We calculate the maximum zone-centre phonon frequency without LO shift, Fermi velocity and density of states near the Fermi level of 10 crystals that contain titanium with revPBE, using SIESTA, and collect the results in the table below. The mean atomic mass does not come from the calculations. It follows from the formula.

| crystal | structure | max. phonon at Γ, no LO shift (cm⁻¹) | mean Fermi velocity (×10⁵ m/s) | mean atomic mass (u) | DOS within 0.2 eV of the Fermi level (states/eV per atom) |
|---|---|---|---|---|---|
| TiTaC2 | P4/mmm | 618.1 | 6.863 | 63.21 | 0.30 |
| TiMoN2 | P-3m1 | 581.5 | 3.553 | 42.96 | 0.31 |
| HfTiN2 | P4/mmm | 529.1 | 7.022 | 63.59 | 0.43 |
| TiN | rock salt | 490.9 | 6.890 | 30.94 | 0.44 |
| TiAlCoIr | Pmmm | 361.0 | 3.469 | 81.50 | 0.58 |
| TiAlCoCu | Pmmm | 339.7 | 3.158 | 49.33 | 0.82 |
| TiAlCoNi | Pmmm | 339.5 | 3.031 | 48.12 | 0.89 |
| TiAlCoPt | Pmmm | 326.6 | 3.153 | 82.22 | 0.66 |
| TiAl | P4/mmm | 302.0 | 3.693 | 37.42 | 0.91 |
| TiW | Cmmm | 234.4 | 3.947 | 115.85 | 1.43 |

The maximum zone-centre phonon frequency without LO shift is highest for TiTaC2, at 618.1 cm⁻¹, and lowest for TiW, at 234.4 cm⁻¹. Crystals with a higher density of states near the Fermi level mostly have a lower maximum zone-centre phonon frequency without LO shift. A comparison of TiAlCoCu and TiAlCoPt runs against this tendency. TiAlCoCu has the higher density of states near the Fermi level of the two (0.82 states/eV per atom against 0.66 states/eV per atom), while its maximum zone-centre phonon frequency without LO shift (339.7 cm⁻¹) is higher than that of TiAlCoPt (326.6 cm⁻¹). Grouping the 3 crystals that contain nitrogen gives a mean maximum zone-centre phonon frequency without LO shift of 533.8 cm⁻¹. Outside this group the mean is 360.2 cm⁻¹.

The protocol does not test whether every crystal here can be made. Some are known only from calculations.